The values in the table below are the degree of spin polarisation near the Fermi level, Fermi velocity and maximum atomic spin moment of 13 crystals that contain nickel, calculated with r2SCAN using VASP. I should add that the structures used here had already been relaxed with PBEsol.

| crystal | degree of spin polarisation (%) | mean Fermi velocity (×10⁵ m/s) | max. spin moment of an atom (μB) |
|---|---|---|---|
| FeNiO2 (P4/mmm) | 100.0 | 1.535 | 3.780 |
| VNiSi (half-Heusler) | 95.0 | 1.551 | 0.943 |
| NiPd (WC type) | 81.8 | 2.394 | 0.932 |
| Fe3Ni (Cu3Au type) | 74.2 | 3.054 | 2.719 |
| CoNi2Cu (P3m1) | 70.0 | 3.124 | 1.907 |
| FeNi3 (R-3m) | 69.8 | 3.507 | 2.802 |
| FeNi3 (I4/mmm) | 68.1 | 2.835 | 3.061 |
| Co2NiAg (Pmm2) | 66.9 | 3.108 | 1.981 |
| FeNiPt2 (P2/m) | 51.1 | 4.498 | 3.246 |
| NiPt (R-3m) | 46.9 | 5.397 | 0.937 |
| Ni2NF (R3m) | 34.6 | 1.916 | 0.726 |
| CoNiRu (P3m1) | 13.2 | 3.510 | 1.903 |
| CoNiRu2 (P2/m) | 6.5 | 3.920 | 1.760 |

The degree of spin polarisation near the Fermi level tends to move opposite to the Fermi velocity, in the sense that crystals whose Fermi velocity is higher mostly have a lower degree of spin polarisation near the Fermi level. Not every pair fits, though. CoNi2Cu has a Fermi velocity of 3.124 ×10⁵ m/s and Ni2NF one of 1.916 ×10⁵ m/s, so CoNi2Cu is the one with the higher Fermi velocity, and still its degree of spin polarisation near the Fermi level of 70.0 % is higher than the 34.6 % of Ni2NF. No crystal in the table has a degree of spin polarisation near the Fermi level above that of FeNiO2, which is 100.0 %, or below that of CoNiRu2, which is 6.5 %. A similar Fermi velocity does not guarantee a similar degree of spin polarisation near the Fermi level: FeNi3 (R-3m) and CoNiRu have Fermi velocities of 3.507 ×10⁵ m/s and 3.510 ×10⁵ m/s but degrees of spin polarisation near the Fermi level of 69.8 % and 13.2 %. The mean degree of spin polarisation near the Fermi level is 39.1 % for the 4 crystals that contain cobalt and 69.1 % for all the others.